## Elemental crystals: volume per atom and density of states near the Fermi level

This table holds volume per atom and density of states near the Fermi level for 10 elemental crystals. The values come from r2SCAN+D3(BJ) calculations in GPAW.

| crystal | volume per atom (Å³) | DOS within 0.2 eV of the Fermi level (states/eV per atom) |
|---|---|---|
| Lu (hcp) | 28.385 | 1.63 |
| Li (hcp) | 20.175 | 0.45 |
| In (hcp) | 25.755 | 0.44 |
| Li (bcc) | 20.220 | 0.43 |
| In (I4/mmm) | 25.530 | 0.40 |
| Mg (hcp) | 22.043 | 0.38 |
| Au (fcc) | 17.505 | 0.27 |
| Cd (hcp) | 20.927 | 0.19 |
| P (R-3m) | 15.519 | 0.15 |
| Sn (diamond) | 34.791 | 0.02 |

The volume per atom ranges from 15.519 Å³ for P to 34.791 Å³ for Sn. Knowing the volume per atom of a crystal in this table says little about its density of states near the Fermi level.